This table gives calculated volume per atom, minimum optical phonon frequency and elastic constant C44 for 11 crystals that contain silver. The method is PET-MAD-S 1.6, and the program is UPET.

\begin{tabular}{lrrr}
\hline
crystal & volume per atom (Å³) & min. optical phonon at Γ (cm⁻¹) & C44 (GPa) \\
\hline
NbAgRu2 (Heusler) & 15.07 & 134.7 & 95.1 \\
LaAg3B2 (P6/mmm) & 15.86 & 88.3 & 59.7 \\
InAgAuSn (P3m1) & 22.87 & 66.7 & 23.9 \\
Cu4AgSn (F-43m) & 14.21 & 64.5 & 46.6 \\
Zn3Ag3Au2 (P4mm) & 16.19 & 60.2 & 37.4 \\
Mg2GaAgS4 (I-42m) & 22.14 & 60.1 & 28.0 \\
LiAg4Sb2 (R-3m) & 20.36 & 28.1 & 4.1 \\
CaZrAg2Pb2 (P-62m) & 23.68 & 27.1 & 35.5 \\
ScAg3Bi2Se6 (P-3m1) & 23.89 & 15.7 & 15.7 \\
Ag3Bi2AsSe6 (P-3m1) & 23.73 & -103.6 & 19.6 \\
CsAgClF (P4/mmm) & 29.73 & -147.9 & 5.2 \\
\hline
\end{tabular}

Crystals with a higher minimum optical phonon frequency mostly have a higher elastic constant C44 as well. LiAg4Sb2 and Ag3Bi2AsSe6 go against the tendency. With 28.1 cm⁻¹ against -103.6 cm⁻¹, the minimum optical phonon frequency of LiAg4Sb2 is higher, while its elastic constant C44, 4.1 GPa, is lower than that of Ag3Bi2AsSe6, 19.6 GPa. The highest elastic constant C44 belongs to NbAgRu2 (95.1 GPa), the lowest elastic constant C44 to LiAg4Sb2 (4.1 GPa). In the phonon table, a negative frequency stands for an imaginary one. An imaginary frequency means the structure is not stable in this form. Whether every crystal here can actually be made is not answered by these calculations. Some are known only on paper.